The calculations cover 9 crystals of space group Imm2. They were run with PBEsol+D3(BJ) in GPAW. The table collects the resulting band gaps. The geometries come from an earlier relaxation with r2SCAN. Mean atomic mass needs no calculation of the crystal. The formula fixes it.

```
crystal     mean atomic mass (u)  band gap (eV)
AlGa2In2P5                  55.1            1.2
Ga5As3P2                    63.5            1.0
Al5P4N                      27.3            0.5
Cd3Te2Se                   111.9            0.4
Al2InSbP2                   58.7            0.3
Si5GeC4                     26.1            0.0
Cu2SiTe3                    89.7            0.0
Si2GeSnC2                   45.3            0.0
In5SbAs4                    99.6            0.0
```

In this table, knowing the band gap of a crystal tells us little about its mean atomic mass. The 4 crystals that contain phosphorus have a mean band gap of 0.8 eV. The others have a mean of 0.1 eV.